**Table of mean nearest-neighbour distance, density and Fermi velocity for crystals that contain silicon**

I calculated the mean nearest-neighbour distance, density and Fermi velocity of 10 crystals that contain silicon with r2SCAN+rVV10 in VASP, and the table below lists the results.

| crystal | structure | mean nearest-neighbour distance (Å) | density (g/cm³) | mean Fermi velocity (×10⁵ m/s) |
|---|---|---|---|---|
| SiGe2 | I4/mmm | 2.683 | 5.197 | 12.0 |
| TaSi2 | I4/mmm | 2.671 | 9.070 | 8.0 |
| ZrWSi2 | Pmmm | 2.628 | 8.663 | 5.7 |
| ZrTaSi2 | P4/mmm | 2.613 | 7.560 | 5.0 |
| SiGe | I-4m2 | 2.567 | 4.959 | 13.7 |
| Mn3Si | Cu3Au type | 2.563 | 6.730 | 1.9 |
| TaNbSi2 | P4/mmm | 2.561 | 8.145 | 6.0 |
| NiPtSi2 | P4mm | 2.344 | 9.910 | 5.9 |
| SiSn2C | P-6m2 | 2.324 | 4.584 | 3.9 |
| PtSi | wurtzite | 2.323 | 9.700 | 9.9 |

There is no clear tendency linking the Fermi velocity to the mean nearest-neighbour distance among these crystals. The mean nearest-neighbour distance hardly differs between SiGe (2.567 Å) and TaNbSi2 (2.561 Å), while the Fermi velocity does, 13.7 ×10⁵ m/s against 6.0 ×10⁵ m/s.